# Fermi velocity and density of states near the Fermi level across crystals of two elements

For 8 crystals of two elements, the Fermi velocity and density of states near the Fermi level were computed at the PW91+SOC level with GPAW. The table gives the results. The crystal structures had been relaxed with PBEsol before these calculations. Mean atomic masses are taken from the formulas and do not depend on the calculations.

```
crystal,structure,mean Fermi velocity (×10⁵ m/s),DOS within 0.2 eV of the Fermi level (states/eV per atom),mean atomic mass (u)
Si2Sn,I4/mmm,12.3,0.460,58.29
NbC,P6_3/mmc,5.9,0.452,52.46
Ag2Pt,CdI2 type,8.1,0.370,136.94
Cu2Pt,CdI2 type,7.7,0.359,107.39
Al3Cu,I4/mmm,12.8,0.336,36.12
Al3Ag,I4/mmm,13.4,0.329,47.20
AgAu,Pmmn,10.8,0.297,152.42
NbP,WC type,3.0,0.263,61.94
```

In these data, the density of states near the Fermi level does not follow the mean atomic mass in any clear way. The density of states near the Fermi level is highest for Si2Sn at 0.460 states/eV per atom and lowest for NbP at 0.263 states/eV per atom.